Table of elastic constant C11 and volume per atom: crystals of three elements

The elastic constant C11 and volume per atom of 8 crystals of three elements were computed with UPET 0.3.1, using PET-OMat-S, and are shown in the following table.

| crystal | structure | C11 (GPa) | volume per atom (Å³) |
|---|---|---|---|
| CdSnSb2 | R3m | 55 | 36.45 |
| Zn5Te4S | I4/mmm | 67 | 24.13 |
| MgTiHg6 | P-6m2 | 68 | 21.87 |
| FeCoPt2 | Heusler | 74 | 13.84 |
| Al3InNi4 | Im-3m | 185 | 12.98 |
| ScAl2N3 | I-4m2 | 315 | 11.91 |
| ZrHf2N2 | R3m | 354 | 14.17 |
| FeNiIr2 | P4/mmm | 379 | 12.95 |

Of the crystals in the table, FeNiIr2 has the highest elastic constant C11 (379 GPa) and CdSnSb2 the lowest (55 GPa). Crystals with a larger volume per atom mostly have a lower elastic constant C11. One exception is ZrHf2N2. Its volume per atom is larger than that of Al3InNi4 (14.17 Å³ against 12.98 Å³), and still its elastic constant C11, at 354 GPa, is higher than that of Al3InNi4, at 185 GPa. Although Al3InNi4 and FeNiIr2 agree closely in volume per atom (12.98 Å³, 12.95 Å³), they differ clearly in elastic constant C11 (185 GPa, 379 GPa).